This data set contains 8 crystals that contain tellurium. For each, the unnamed code with r2SCAN+rVV10 provides the calculated mean nearest-neighbour distance and band gap.

```
crystal         structure  mean nearest-neighbour distance (Å)  band gap (eV)
AlBTeC               P3m1                                2.160           0.00
Bi2Te2S              R-3m                                3.016           0.57
HgTe          zinc blende                                2.826           0.00
NbTe2                 R3m                                2.799           0.00
HgPbTe2              P3m1                                2.894           0.59
PbTe                 Cmcm                                3.008           0.86
TaMoTe4              P2/m                                2.753           0.00
InBi2SbTe4S2           Pm                                2.851           0.74
```

In most cases, a crystal whose band gap is larger also has a larger mean nearest-neighbour distance. Compare InBi2SbTe4S2 with Bi2Te2S: InBi2SbTe4S2 has a larger band gap (0.74 eV against 0.57 eV), and still its mean nearest-neighbour distance is smaller (2.851 Å against 3.016 Å). At 3.016 Å, the mean nearest-neighbour distance of Bi2Te2S is the largest in the table. AlBTeC sits at the other end with 2.160 Å.